A comparison of elastic constant C12, lattice parameter a and Debye temperature in crystals of space group P6/mmm that contain copper

The table below lists the elastic constant C12, lattice parameter a and Debye temperature of 12 crystals of space group P6/mmm that contain copper, calculated with PBEsol in VASP.

```
crystal   C12 (GPa)  a (Å)  elastic Debye temperature (K)
Cu2Mo           142   4.19                         434.35
TaCu2           122   4.22                         369.24
TiCu2           120   4.20                         414.70
CdCu5           101   4.80                         324.45
ThCu2            95   4.35                         236.46
SrHfCu10         92   4.94                         316.99
YCu5             90   4.97                         348.70
MgCu2            87   4.18                         359.70
LaCu2            86   4.28                         205.61
LaCu5            83   5.10                         278.00
CaCu5            72   5.03                         354.84
SrCu5            67   5.18                         299.83
```

The lattice parameter a ranges from 4.18 Å for MgCu2 to 5.18 Å for SrCu5. In the majority of cases, the crystals of higher elastic constant C12 are those of smaller lattice parameter a. One departure from the trend concerns CdCu5 and MgCu2. With 101 GPa against 87 GPa, CdCu5 has the higher elastic constant C12, but its lattice parameter a (4.80 Å) is larger than that of MgCu2 (4.18 Å).